Crystals of space group P-6m2 and their Poisson's ratio and density

Each row of the table is one of 12 crystals of space group P-6m2. The columns give the Poisson's ratio and density. These are results of PET-OMat-S calculations in UPET.

\begin{tabular}{lrr}
\hline
crystal & Poisson's ratio & density (g/cm³) \\
\hline
Al7Ni & 0.44 & 3.321 \\
Ti4P2IBr & 0.23 & 5.276 \\
NdFeCuSi3 & 0.28 & 6.403 \\
Nb3CN2 & 0.24 & 7.784 \\
Lu2NiSi3 & 0.30 & 7.804 \\
Mn2CoCuSn2 & 0.43 & 8.431 \\
Fe5Ni & 0.16 & 8.972 \\
InAg9Sn2 & 0.42 & 9.238 \\
ZrHfNi6 & 0.32 & 9.965 \\
MgTaHg6 & 0.39 & 13.560 \\
PtRu5 & 0.29 & 13.762 \\
Ta3WN4 & 0.25 & 15.013 \\
\hline
\end{tabular}

For these crystals, knowing the Poisson's ratio does not help to guess the density.